The table lists the net spin moments per atom of 11 crystals of space group Cmc2_1, calculated with r2SCAN in VASP 6.6.1. Before these calculations, all structures had been relaxed with PBE+U. Unlike the other columns, the mean atomic mass comes directly from the formula, not from the calculations.

\begin{tabular}{lrr}
\hline
crystal & mean atomic mass (u) & net moment per atom (μB) \\
\hline
Ta2MnBi2O9 & 70 & 0.0 \\
Cs2LiVO4 & 48 & 0.0 \\
Li2V3FeO8 & 25 & 0.1 \\
SrMn4AlO7 & 34 & 0.1 \\
SrCrCo4O7 & 37 & 0.2 \\
ZnCr3NiO8 & 31 & 0.3 \\
Mn3SiSn3O8 & 45 & 0.3 \\
Nb2Mn2PbO9 & 46 & 0.6 \\
SrNb2Mn2O9 & 38 & 0.6 \\
MnCr2Bi3O9 & 62 & 0.7 \\
V3MnNi2O9 & 31 & 0.8 \\
\hline
\end{tabular}

In this table, net spin moment per atom and mean atomic mass show no clear relation. Averaged over the 7 crystals that contain manganese, the net spin moment per atom is 0.4 μB, compared with 0.1 μB for the rest.

These calculations do not show whether all of these crystals can be made, and some exist only on paper.